Minimum direct gap, electron affinity and ionisation energy calculated for films that contain lithium

What follows is a table of 10 films that contain lithium. The minimum direct gap, electron affinity and ionisation energy given for each were calculated in CP2K with PBE+D3. All crystal structures were first relaxed with a different method, namely PBE, and then used in these calculations.

| crystal | crystal structure | film | minimum direct gap (eV) | electron affinity (eV) | ionisation energy (eV) |
|---|---|---|---|---|---|
| Li3P(11-20) | P6_3/mmc | 8.5 Å | 1.008 | 3.087 | 4.1 |
| NaLiAl2S4(11-20) | P3m1 | 9.6 Å | 2.236 | 3.602 | 5.8 |
| LiMgH3(11-20) | R3c | 5.0 Å | 3.286 | 2.227 | 5.4 |
| Li2O(111) | antifluorite | 21.4 Å | 3.350 | 0.778 | 4.1 |
| Li4SiGeS6(010) | Cm | 5.9 Å | 2.462 | 3.430 | 5.8 |
| LiGaAsI(11-20) | R3m | 12.4 Å | 1.085 | 3.949 | 5.0 |
| Cs2LiCl3(110) | Cmcm | 12.6 Å | 4.320 | 1.190 | 5.5 |
| Na3Li3Sb2(11-20) | P3m1 | 12.7 Å | 0.755 | 2.801 | 3.6 |
| CsLiBr2(100) | P4/nmm | 7.8 Å | 4.019 | 1.838 | 5.8 |
| LiCuO(110) | I4/mmm | 12.0 Å | 1.621 | 2.413 | 3.9 |

- As a broad tendency, the crystals with the larger electron affinity are those with the smaller minimum direct gap, but the tendency admits exceptions.
- The tendency does not hold for NaLiAl2S4(11-20) and Na3Li3Sb2(11-20). Here the crystal with the larger electron affinity, NaLiAl2S4(11-20) (3.602 eV against 2.801 eV), has the larger minimum direct gap: 2.236 eV against 0.755 eV.
- Another departure concerns Li4SiGeS6(010) and LiCuO(110). Although Li4SiGeS6(010) has the larger electron affinity of the two, 3.430 eV as opposed to 2.413 eV, it shows the larger minimum direct gap: 2.462 eV against 1.621 eV for LiCuO(110).
- Of all the crystals in the table, LiGaAsI(11-20) has the largest electron affinity, 3.949 eV, and Li2O(111) the smallest, 0.778 eV.